A table of density, mean nearest-neighbour distance and band gap for crystals of space group Cm that contain phosphorus

We used SIESTA 5.4.2 with LDA to calculate the density, mean nearest-neighbour distance and band gap of 10 crystals of space group Cm that contain phosphorus, and the table summarizes what came out. Measured band gaps are usually larger than those calculated with LDA. Some of these crystals exist only on paper, and calculations like these do not show which of them can be made.

| crystal | density (g/cm³) | mean nearest-neighbour distance (Å) | band gap (eV) |
|---|---|---|---|
| B4P3N | 3.11 | 1.77 | 0.40 |
| Al3SbPN | 3.79 | 2.10 | 0.00 |
| Ga4B3P7 | 3.95 | 2.09 | 0.51 |
| AlGaIn4P6 | 4.40 | 2.45 | 1.06 |
| AlGa3P2N2 | 4.52 | 2.05 | 0.00 |
| AlGaIn4As3P3 | 4.90 | 2.47 | 0.29 |
| Ga3As2P | 5.00 | 2.39 | 0.86 |
| In5As3P2 | 5.37 | 2.57 | 0.00 |
| In6Sb2As3P | 6.84 | 2.73 | 0.00 |
| Nb2AsP | 7.47 | 2.53 | 0.00 |

As a rule, though not in every case, the crystals with a larger mean nearest-neighbour distance are also those with a higher density. Al3SbPN and AlGa3P2N2 go against this tendency: with a mean nearest-neighbour distance of 2.10 Å, Al3SbPN exceeds AlGa3P2N2 (2.05 Å) in this respect, yet its density, 3.79 g/cm³, is lower than that of AlGa3P2N2, 4.52 g/cm³. Averaged over the 5 crystals that contain arsenic, the density is 5.92 g/cm³, whereas the remaining crystals average 3.95 g/cm³. Of all the crystals listed, Nb2AsP has the highest density (7.47 g/cm³) and B4P3N the lowest (3.11 g/cm³).